We computed effective electron mass, effective hole mass and band gap with PBE in PySCF for 9 crystals of three elements, and the table gives the results. The geometries come from an earlier relaxation with PBE+D3(BJ).

```
crystal   structure  electron mass (mₑ)  hole mass (mₑ)  band gap (eV)
Hf3SeS5        P31m                 0.5           0.585           0.85
PtSnS4         P2/m                 0.5           0.458           0.67
WMoO4         P-6m2                 0.6           0.511           0.41
TaBiCl8          P2                 2.3           1.787           2.29
TaAsCl8          P2                 1.9           2.042           2.31
WSeS         P6_3mc                 0.5           0.685           0.82
Mo2Te3Se       P3m1                 0.5           1.344           0.45
TaSbCl8          P2                 2.2           1.828           2.05
WSeS          P-6m2                 0.6           0.778           0.55
```

The effective hole mass and the band gap move in the same direction for most of these crystals, with a larger effective hole mass generally meaning a larger band gap. Look at Mo2Te3Se and Hf3SeS5 to see that the rule is not strict: Mo2Te3Se has a larger effective hole mass (1.344 mₑ against 0.585 mₑ), but a smaller band gap (0.45 eV against 0.85 eV). At one end of the band gap range we find TaAsCl8 with 2.31 eV, and at the other end WMoO4 with 0.41 eV. If we split the table, the 3 crystals that contain chlorine average 2.22 eV in band gap, the remaining ones 0.62 eV.